# Young's modulus, volume per atom and formation energy across a set of crystals that contain aluminium

The table lists the Young's modulus, volume per atom and formation energy of 11 crystals that contain aluminium, all calculated with MACE-MPA-0+D3(BJ) in MACE.

| crystal | Young's modulus (GPa) | volume per atom (Å³) | formation energy (eV/atom) |
|---|---|---|---|
| Al2B3PN4 (Imm2) | 296 | 8.70 | -0.873 |
| LaScAl2O6 (P4/mmm) | 285 | 10.15 | -3.338 |
| Al2GaInO6 (P-3m1) | 239 | 10.35 | -2.549 |
| Ti2AlCuO6 (R3) | 209 | 9.90 | -2.733 |
| Zn2AlGa3O8 (R-3m) | 205 | 10.35 | -2.201 |
| LuAl2InO6 (Cm) | 175 | 12.09 | -3.014 |
| AlGaCu2O4 (P-3m1) | 173 | 10.59 | -1.849 |
| AlGaS3 (C2/m) | 103 | 18.78 | -0.967 |
| Al2GaAs3 (Imm2) | 94 | 22.82 | -0.390 |
| GaAlSb2 (Cm) | 68 | 28.75 | -0.103 |
| AlGaInSb3 (P3m1) | 58 | 30.64 | -0.066 |

At 296 GPa, the Young's modulus of Al2B3PN4 is the highest in the set. That of AlGaInSb3, 58 GPa, is the lowest. Crystals with a larger volume per atom mostly have a lower Young's modulus. With a volume per atom of 10.15 Å³, LaScAl2O6 exceeds Ti2AlCuO6 (9.90 Å³) in this respect, yet the Young's modulus of LaScAl2O6, 285 GPa, is higher than that of Ti2AlCuO6, 209 GPa. Averaged over the 7 crystals that contain gallium, the Young's modulus comes to 134 GPa. For the others the mean is 241 GPa.